# Calculated effective hole mass and refractive index of crystals of three elements

Using Quantum ESPRESSO 7.5 at the PBE level, we obtained the effective hole mass and refractive index of 9 crystals of three elements, as listed below.

| crystal | hole mass (mₑ) | long-wavelength refractive index |
|---|---|---|
| TiPtGe (half-Heusler) | 0.641 | 4.45 |
| Ga3BP4 (P-43m) | 0.301 | 3.33 |
| GaAlP2 (R3m) | 0.259 | 3.06 |
| ScTlS2 (P6_3/mmc) | 0.344 | 2.93 |
| GeSiC2 (P6_3mc) | 0.537 | 2.75 |
| Mg3Se2S (P3m1) | 0.593 | 2.12 |
| Li4HCl3 (Pm-3m) | 1.623 | 1.76 |
| Rb2TeCl6 (Fm-3m) | 2.400 | 1.76 |
| Na3LiI4 (P-43m) | 1.376 | 1.65 |

Across the table, effective hole mass and refractive index broadly move in opposite directions. For TiPtGe and ScTlS2, the trend does not hold: the effective hole mass is 0.641 mₑ for TiPtGe and 0.344 mₑ for ScTlS2, whereas the refractive index is 4.45 and 2.93, respectively, so the refractive index of TiPtGe is higher. The refractive index ranges from 1.65 for Na3LiI4 to 4.45 for TiPtGe.